## Results for crystals of space group C2: shear modulus and bulk modulus

The shear modulus and bulk modulus of 7 crystals of space group C2 were computed in UPET 0.3.1 at the PET-OMat-S level and are listed here.

```json
[
  {"crystal": "In2CuAgSe2S2", "shear modulus (GPa)": 18.1, "bulk modulus (GPa)": 53},
  {"crystal": "Fe5NiC2", "shear modulus (GPa)": 74.2, "bulk modulus (GPa)": 201},
  {"crystal": "Ti3TaSi4Ge4", "shear modulus (GPa)": 95.1, "bulk modulus (GPa)": 135},
  {"crystal": "Ta2Nb4CN2", "shear modulus (GPa)": 102.3, "bulk modulus (GPa)": 244},
  {"crystal": "Sc2Al2GaInN6", "shear modulus (GPa)": 104.5, "bulk modulus (GPa)": 190},
  {"crystal": "ZrSiO4", "shear modulus (GPa)": 28.5, "bulk modulus (GPa)": 58},
  {"crystal": "ZrHfTi2Si6Ge2", "shear modulus (GPa)": 86.7, "bulk modulus (GPa)": 124}
]
```

The shear modulus and the bulk modulus mostly rise together across the table. The tendency fails for Ti3TaSi4Ge4 and Fe5NiC2. Although Ti3TaSi4Ge4 has the higher shear modulus, 95.1 GPa against 74.2 GPa, its bulk modulus of 135 GPa is lower than the 201 GPa of Fe5NiC2.

Averaged over the 3 crystals that contain silicon, the bulk modulus is 106 GPa, against 172 GPa for the rest. Of all entries, Ta2Nb4CN2 reaches the highest bulk modulus (244 GPa) and In2CuAgSe2S2 the lowest (53 GPa).